### Calculated values of minimum direct gaps for crystals of space group P2/m

The table lists 15 crystals of space group P2/m together with their minimum direct gaps, calculated with PBE+D3(BJ) in VASP. Unlike the other columns, the mean atomic mass is obtained from the formula and not from calculation.

```json
[
  {"crystal": "Bi4Te5Se", "mean atomic mass (u)": 155.3, "minimum direct gap (eV)": 0.17},
  {"crystal": "ZrHf3Se8", "mean atomic mass (u)": 104.9, "minimum direct gap (eV)": 0.39},
  {"crystal": "ScSbTeSe2", "mean atomic mass (u)": 90.5, "minimum direct gap (eV)": 0.93},
  {"crystal": "Lu2PBrCl2", "mean atomic mass (u)": 88.6, "minimum direct gap (eV)": 1.97},
  {"crystal": "Hf2PtSnS8", "mean atomic mass (u)": 77.3, "minimum direct gap (eV)": 0.74},
  {"crystal": "Mo2Se3S", "mean atomic mass (u)": 76.8, "minimum direct gap (eV)": 1.11},
  {"crystal": "Hf3SnS8", "mean atomic mass (u)": 75.9, "minimum direct gap (eV)": 1.12},
  {"crystal": "Ga4TeSe2S", "mean atomic mass (u)": 74.6, "minimum direct gap (eV)": 0.75},
  {"crystal": "MgCdCl4", "mean atomic mass (u)": 46.4, "minimum direct gap (eV)": 3.85},
  {"crystal": "Sc2PBrCl2", "mean atomic mass (u)": 45.3, "minimum direct gap (eV)": 1.46},
  {"crystal": "Al4Se3S3", "mean atomic mass (u)": 44.1, "minimum direct gap (eV)": 0.60},
  {"crystal": "AgSbH4O4", "mean atomic mass (u)": 29.8, "minimum direct gap (eV)": 1.17},
  {"crystal": "CaCdH4O4", "mean atomic mass (u)": 22.1, "minimum direct gap (eV)": 2.79},
  {"crystal": "NaGaH4O4", "mean atomic mass (u)": 16.1, "minimum direct gap (eV)": 3.05},
  {"crystal": "MgZnH4O4", "mean atomic mass (u)": 15.8, "minimum direct gap (eV)": 3.21}
]
```

Of all crystals listed, MgCdCl4 has the largest minimum direct gap (3.85 eV) and Bi4Te5Se the smallest (0.17 eV). The mean atomic mass and the minimum direct gap tend to move in opposite directions across the table.

Of Lu2PBrCl2 and Al4Se3S3, it is Lu2PBrCl2 that has the higher mean atomic mass (88.6 u, against 44.1 u for Al4Se3S3). Its minimum direct gap, however, is larger: 1.97 eV against 0.60 eV. The mean minimum direct gap is 0.66 eV over the 6 crystals that contain selenium and 2.15 eV over the remaining ones.